Listed here are 10 films with (001) faces that contain silicon with their minimum direct gap, electron affinity and ionisation energy, all calculated at the PBEsol level using VASP 6.6.1.

<table>
<tr><th>crystal</th><th>crystal structure</th><th>film</th><th>minimum direct gap (eV)</th><th>electron affinity (eV)</th><th>ionisation energy (eV)</th></tr>
<tr><td>AlGaSi2O7(001)</td><td>–</td><td>9 Å, Ga at the surface</td><td>4.0</td><td>2.772</td><td>6.8</td></tr>
<tr><td>ZrSiO4(001)</td><td>I4_1/a</td><td>5.2 Å</td><td>4.2</td><td>3.228</td><td>7.4</td></tr>
<tr><td>SiGe2H(001)</td><td>–</td><td>10 Å, H-capped, H at the surface</td><td>0.9</td><td>3.691</td><td>4.6</td></tr>
<tr><td>Mg6SiGe2(001)</td><td>Immm</td><td>13.5 Å</td><td>0.4</td><td>3.591</td><td>3.9</td></tr>
<tr><td>SiO2(001)</td><td>–</td><td>9 Å, O at the surface</td><td>3.7</td><td>4.443</td><td>8.1</td></tr>
<tr><td>SiSn(001)</td><td>Pmma</td><td>6.0 Å, H-capped</td><td>1.0</td><td>4.001</td><td>5.0</td></tr>
<tr><td>SiGeSn(001)</td><td>C2/m</td><td>10.7 Å, H-capped</td><td>0.2</td><td>4.039</td><td>4.2</td></tr>
<tr><td>Si(001)</td><td>C2/m</td><td>20.4 Å, H-capped</td><td>0.7</td><td>4.132</td><td>4.6</td></tr>
<tr><td>BaSiN2(001)</td><td>Cmce</td><td>3.8 Å</td><td>1.4</td><td>1.488</td><td>2.9</td></tr>
<tr><td>AlInSi2O7(001)</td><td>–</td><td>9 Å, In at the surface</td><td>2.1</td><td>2.930</td><td>5.0</td></tr>
</table>

The largest minimum direct gap belongs to ZrSiO4(001) (4.2 eV), the smallest minimum direct gap to SiGeSn(001) (0.2 eV). On the whole, the minimum direct gap is larger where the ionisation energy is higher. Not every pair fits. Si(001) has an ionisation energy of 4.6 eV and BaSiN2(001) one of 2.9 eV, yet the minimum direct gap of Si(001) (0.7 eV) is smaller than that of BaSiN2(001) (1.4 eV). The mean minimum direct gap is 3.5 eV for the 4 crystals that contain oxygen and 0.8 eV for the others.